A table of minimum direct gap and ionisation energy for films that contain tellurium

The table below lists the minimum direct gap and ionisation energy of 12 films that contain tellurium, all calculated with r2SCAN in the unnamed code. One detail to keep in mind is that the crystal structures were relaxed with PBEsol before these calculations were made.

| crystal | crystal structure | film | minimum direct gap (eV) | ionisation energy (eV) |
|---|---|---|---|---|
| Pb4TeSe2S(110) | P4mm | 15.4 Å | 0.665 | 4.404 |
| Sn2Pb3Te4Se(100) | I4mm | 4.5 Å | 1.221 | 4.723 |
| ScGe2SbTe5(010) | Cm | 11.9 Å | 0.923 | 4.797 |
| Pb3TeSeS(11-20) | P3m1 | 8.7 Å | 1.421 | 4.898 |
| ScZn2Te3H(11-20) | P-6m2 | 9.7 Å | 0.752 | 4.990 |
| ZnHg4Te4Se(11-20) | R3m | 6.7 Å | 1.135 | 5.200 |
| CdTe(10-10) | P3_121 | 9.1 Å | 0.978 | 5.246 |
| Hg5Te2Se2S(11-20) | R3m | 8.8 Å | 0.866 | 5.325 |
| AlAuTe2(11-20) | P3m1 | 8.8 Å | 1.389 | 5.409 |
| ZnBe2CdTe3Se(010) | Cm | 10.3 Å | 2.552 | 5.722 |
| In4Te3O3(010) | Cm | 4.2 Å | 1.843 | 5.856 |
| GeTe2O6(010) | P2_1/c | 10.3 Å | 3.010 | 7.116 |

As a general pattern, the minimum direct gap tends to be larger where the ionisation energy is higher. Some crystals may not follow it. Not every pair follows it. Compare Hg5Te2Se2S(11-20) and Sn2Pb3Te4Se(100): the ionisation energy of Hg5Te2Se2S(11-20) is 5.325 eV, that of Sn2Pb3Te4Se(100) is 4.723 eV, but for the minimum direct gap we find 0.866 eV for Hg5Te2Se2S(11-20) and 1.221 eV for Sn2Pb3Te4Se(100), so the minimum direct gap of Hg5Te2Se2S(11-20) is smaller.